Calculations with SevenNet-l3i5, performed in SevenNet 0.13.0, provide the mean nearest-neighbour distance, bulk modulus and Poisson's ratio of the 8 crystals that contain cobalt shown below.

| crystal | mean nearest-neighbour distance (Å) | bulk modulus (GPa) | Poisson's ratio |
|---|---|---|---|
| CoRu2Sn (P4_2/mmc) | 2.63 | 213.80 | 0.4268 |
| CoRu2Sn (Heusler) | 2.67 | 221.22 | 0.4219 |
| Co2NiMoSi8 (R3m) | 2.32 | 166.15 | 0.4135 |
| TaCo2Rh (P4/mmm) | 2.62 | 217.55 | 0.3758 |
| CoNi2Pt (P2/m) | 2.55 | 228.20 | 0.3407 |
| FeCo4Ni3 (P-6m2) | 2.48 | 188.32 | 0.3261 |
| MnFe3Co4P4 (Pm) | 2.21 | 143.74 | 0.3188 |
| MnCo5Pt2 (I4/mmm) | 2.60 | 176.85 | 0.2735 |

Values of the mean nearest-neighbour distance extend from 2.67 Å in the case of CoRu2Sn (Heusler) to 2.21 Å in the case of MnFe3Co4P4. A larger mean nearest-neighbour distance tends to go with a higher bulk modulus, although the relation is not strict. The tendency does not hold for CoRu2Sn (P4_2/mmc) and CoNi2Pt: CoRu2Sn (P4_2/mmc) has the larger mean nearest-neighbour distance of the two, 2.63 Å against 2.55 Å, but its bulk modulus, 213.80 GPa, is lower than that of CoNi2Pt, 228.20 GPa.